For each of 15 crystals of space group C222 that contain oxygen the table gives lattice parameter a and lattice parameter b from PBEsol calculations run in GPAW 26.7.0.

| crystal | a (Å) | b (Å) |
|---|---|---|
| Zr2HfSnO8 | 5.6237 | 10.6372 |
| ZrHf3O8 | 5.6517 | 10.5367 |
| Zr2HfGeO8 | 5.5182 | 10.3616 |
| Ti2SnO6 | 5.7435 | 10.2294 |
| Zr2HfSiO8 | 5.4485 | 10.1354 |
| Hf2GeO6 | 6.0285 | 10.1238 |
| ZrGe2SnO8 | 5.4418 | 9.9672 |
| ZrTi3O8 | 5.4081 | 9.8771 |
| Ti2GeO6 | 5.6667 | 9.7286 |
| Si2SnO6 | 5.2403 | 9.5428 |
| TiSi2O6 | 5.1749 | 9.4553 |
| ZrSi3O8 | 5.1370 | 9.0553 |
| TiC2O6 | 4.2349 | 8.9823 |
| Ti2CO6 | 5.4464 | 8.6887 |
| Si2CO6 | 4.9075 | 8.1598 |

Sorting by lattice parameter b roughly sorts by lattice parameter a as well, with larger lattice parameters a mostly among crystals of larger lattice parameter b. An exception: Zr2HfSnO8 has a larger lattice parameter b than Hf2GeO6 (10.6372 Å against 10.1238 Å), yet its lattice parameter a is smaller (5.6237 Å against 6.0285 Å). Going down the group in Zr2HfSiO8 5.4485 Å, Zr2HfGeO8 5.5182 Å, Zr2HfSnO8 5.6237 Å, each substitution increases the lattice parameter a. Crystals that contain carbon (3 in the table) average 4.8629 Å in lattice parameter a, while the others average 5.5069 Å. Of all entries, Hf2GeO6 reaches the largest lattice parameter a, 6.0285 Å, while TiC2O6 has the smallest lattice parameter a, 4.2349 Å.